For 7 crystals of three elements, we calculated the density, shear modulus and minimum optical phonon frequency with SevenNet-l3i5, using SevenNet 0.13.0. The results are collected in the table that follows.

| crystal | structure | density (g/cm³) | shear modulus (GPa) | min. optical phonon at Γ (cm⁻¹) |
|---|---|---|---|---|
| Rb6Br5Cl | C2/m | 3.613 | 7 | 24.7 |
| Si5Ge2C3 | P3m1 | 3.866 | 24 | 35.8 |
| Ga2CdO4 | Cc | 5.363 | 21 | 48.6 |
| W3Si5Ge | Fmm2 | 10.079 | 97 | 67.5 |
| FeRhGe | P-62m | 8.861 | 42 | 88.2 |
| TiWO4 | Pc | 7.547 | 64 | 104.7 |
| TiSiO4 | Pmn2_1 | 4.143 | 130 | 129.2 |

There is a general tendency in the table for a higher shear modulus to go along with a higher minimum optical phonon frequency. The tendency does not hold everywhere. Compared with Ga2CdO4, Si5Ge2C3 has a higher shear modulus (24 GPa against 21 GPa) but a lower minimum optical phonon frequency (35.8 cm⁻¹ against 48.6 cm⁻¹).